## How crystals that contain nitrogen compare in mean nearest-neighbour distance and elastic constant C13

For 12 crystals that contain nitrogen, we calculated the mean nearest-neighbour distance and elastic constant C13. The calculations used MACE-MPA-0 and were carried out in MACE 0.3.16.

| crystal | mean nearest-neighbour distance (Å) | C13 (GPa) |
|---|---|---|
| GaBAsN (P3m1) | 1.8283 | 50.5 |
| SiGe5N8 (R-3m) | 1.9213 | 72.1 |
| TiAlN2 (P-4m2) | 1.9241 | 142.1 |
| AlGa5N6 (R3) | 1.9386 | 59.7 |
| AlGa2BAs2N2 (P3m1) | 1.9471 | 63.3 |
| Ni8CN (P4/mmm) | 1.9968 | 139.6 |
| TiVCrN3 (P3m1) | 2.0484 | 188.1 |
| TiAlCN (R3m) | 2.0869 | 84.2 |
| Sc2AlInN4 (I4/mmm) | 2.1593 | 135.0 |
| Zr5NbC3N3 (P3m1) | 2.3020 | 156.2 |
| Ti4In2CN (P-3m1) | 2.3388 | 76.1 |
| Sr4N2O (I4/mmm) | 2.3807 | 18.4 |

The elastic constant C13 and the mean nearest-neighbour distance do not follow each other in any obvious way. At the top of the mean nearest-neighbour distance scale sits Sr4N2O, with 2.3807 Å. At the bottom sits GaBAsN, with 1.8283 Å.